Calculated elastic constant C33 and formation energy of crystals of space group P3m1 that contain gold

Here 12 crystals of space group P3m1 that contain gold are set side by side by their elastic constant C33 and formation energy. Every value was computed with PET-OMat-S using UPET 0.3.1.

```
crystal	C33 (GPa)	formation energy (eV/atom)
InAg2Au	126.7	0.00
Al3CoAu	231.9	-0.46
In2AuPd2	171.6	-0.40
InAuTe2	52.6	-0.22
In2NiAu	114.2	0.08
Ni2AgAuPd2Sn2	158.3	-0.04
Ga2NiAu	146.8	-0.04
La2MgAu2Sn	59.7	-0.71
InAuSb2	69.6	0.03
InAgAu2Sn	53.2	-0.11
InAgAu3	125.8	-0.08
AgAuPdSn	120.8	0.03
```

The elastic constant C33 and the formation energy show no clear connection in this table.